## Crystals of space group Imm2: formation energy and Young's modulus

The formation energy and Young's modulus of 10 crystals of space group Imm2 are shown below. They were computed with MACE at the MACE-MPA-0 level.

| crystal | formation energy (eV/atom) | Young's modulus (GPa) |
|---|---|---|
| YTiFe2Co2 | -0.178 | 105.65 |
| Ti3VSi4Ge4 | -0.292 | 141.39 |
| FeNiRuSi6 | -0.357 | 120.46 |
| Mn2HgSe2S | -0.362 | 28.85 |
| CoNi2Ru2Si10 | -0.384 | 81.37 |
| HfTaNb2Si8 | -0.450 | 231.47 |
| Ba3SrBiSb | -0.818 | 31.89 |
| Ti2Mo2CN3 | -0.821 | 327.79 |
| MgZn6CdO8 | -1.629 | 77.58 |
| Mg2ZnCdO4 | -1.992 | 176.32 |

No clear link between the Young's modulus and the formation energy appears in these data.